### Calculated maximum shift of a host atom, outward shift of the neighbours and defect formation energy of niobium vacancies in crystals that contain oxygen

Calculated values of the maximum shift of a host atom, outward shift of the neighbours and defect formation energy are reported here for 15 niobium vacancies in crystals that contain oxygen. All calculations were carried out in VASP 6.6.1 at the PBE level.

\begin{tabular}{lrrrrr}
\hline
crystal & crystal structure & defect & max. shift of a host atom (Å) & mean outward shift of neighbours (Å) & defect formation energy (eV) \\
\hline
LiNbO3 & R-3 & Nb vacancy, cell of 39 atoms & 0.536 & 0.50 & 15.870 \\
NbPO5 & P4/nmm & Nb vacancy, cell of 27 atoms & 0.255 & 0.25 & 18.009 \\
NbBO4 & I4\_1/amd & Nb vacancy, cell of 35 atoms & 0.112 & 0.10 & 16.674 \\
ZrHfNb2O8 & P422 & Nb vacancy, cell of 23 atoms & 0.573 & 0.54 & 2.336 \\
Na2TaNbO6 & R-3 & Nb vacancy, cell of 39 atoms & 0.413 & 0.02 & 17.318 \\
NbO2 & – & Nb vacancy, sheet, cell of 35 atoms & 1.290 & 0.43 & 1.621 \\
TiNbO4 & I-4m2 & Nb vacancy, cell of 29 atoms & 0.350 & 0.19 & 1.169 \\
NaLiNb2O6 & R3 & Nb vacancy (3-fold site), cell of 39 atoms & 1.388 & 0.76 & 14.240 \\
KNbO3 & R3m & Nb vacancy, cell of 34 atoms & 0.527 & 0.28 & 16.298 \\
K3TaNb2O9 & P4mm & Nb vacancy (site 1 of 2), cell of 29 atoms & 0.286 & 0.13 & 16.806 \\
Li2NbSbO6 & R3 & Nb vacancy, cell of 39 atoms & 0.428 & 0.16 & 16.974 \\
TaNbO5 & Pm & Nb vacancy, cell of 27 atoms & 1.408 & 0.33 & 15.018 \\
La3NbO7 & Cmcm & Nb vacancy, cell of 43 atoms & 0.424 & 0.31 & 16.502 \\
LaScNb2O8 & I-4 & Nb vacancy (site 1 of 2), cell of 23 atoms & 0.887 & 0.51 & 15.463 \\
YNbO4 & P2\_1 & Nb vacancy, cell of 23 atoms & 0.884 & 0.30 & 14.335 \\
\hline
\end{tabular}

Crystals with a larger outward shift of the neighbours tend to have a larger maximum shift of a host atom as well. An exception is found in the Nb vacancy in ZrHfNb2O8 and the Nb vacancy in TaNbO5: the outward shift of the neighbours of the Nb vacancy in ZrHfNb2O8 is larger (0.54 Å against 0.33 Å), yet its maximum shift of a host atom is smaller (0.573 Å against 1.408 Å). For the Nb vacancy in NaLiNb2O6 an outward shift of the neighbours of 0.76 Å was obtained, the largest in the set, and for the Nb vacancy in Na2TaNbO6 one of 0.02 Å, the smallest.

Only neutral defects are treated, and the energies are stated for exchange of atoms with the pure elements.